## Crystals that contain molybdenum: mean nearest-neighbour distance and Fermi velocity

This table collects calculated mean nearest-neighbour distance and Fermi velocity for 8 crystals that contain molybdenum, obtained with rVV10 as implemented in VASP 6.6.1.

| crystal | mean nearest-neighbour distance (Å) | mean Fermi velocity (×10⁵ m/s) |
|---|---|---|
| WMo (Cmmm) | 2.765 | 7.429 |
| WMo3 (P2/m) | 2.759 | 6.911 |
| TaMo (Cmmm) | 2.785 | 6.268 |
| TiMo (Cmmm) | 2.695 | 4.267 |
| MoSiGe (I4mm) | 2.656 | 4.119 |
| CuIrWMo (Pmm2) | 2.733 | 3.924 |
| VMoP2 (Imm2) | 2.438 | 3.473 |
| Al2Mo (I4/mmm) | 2.708 | 3.089 |

There is a tendency for the mean nearest-neighbour distance to be larger where the Fermi velocity is higher. One case against the tendency: TiMo, with a higher Fermi velocity than CuIrWMo (4.267 ×10⁵ m/s against 3.924 ×10⁵ m/s), has a mean nearest-neighbour distance of 2.695 Å, which is smaller than the 2.733 Å of CuIrWMo.